For 12 crystals that contain niobium I calculated the volume per atom, maximum zone-centre phonon frequency without LO shift and minimum direct gap with PBEsol, using the unnamed plane-wave code. The results are in the table below.

| crystal | volume per atom (Å³) | max. phonon at Γ, no LO shift (cm⁻¹) | minimum direct gap (eV) |
|---|---|---|---|
| TaNbGa2O8 (P2) | 10.60 | 814.31 | 3.346 |
| RbLiTaNbO6 (R3m) | 12.82 | 904.13 | 2.592 |
| Ba2Nb2O7 (C2/m) | 19.99 | 880.36 | 4.379 |
| AgNbO3 (C2/m) | 16.18 | 731.76 | 1.299 |
| LaNbPb2O6 (Fm-3m) | 15.75 | 828.10 | 1.568 |
| Ca2LaNbO6 (Fm-3m) | 15.42 | 855.38 | 3.026 |
| BaMg3Nb2Al2O12 (I4mm) | 12.51 | 942.41 | 0.978 |
| Sr2ScNbO6 (Fm-3m) | 13.08 | 851.94 | 2.772 |
| ScNbPb2O6 (Amm2) | 13.71 | 730.50 | 2.679 |
| YNbO4 (I4_1/a) | 12.13 | 784.92 | 4.032 |
| Y2TaNbO8 (C2) | 12.07 | 802.48 | 3.892 |
| YNbO4 (P2_1) | 11.77 | 756.21 | 2.912 |

Of all entries, BaMg3Nb2Al2O12 has the highest maximum zone-centre phonon frequency without LO shift, at 942.41 cm⁻¹, and ScNbPb2O6 has the lowest, at 730.50 cm⁻¹. Between volume per atom and maximum zone-centre phonon frequency without LO shift there is no clear pattern in this table.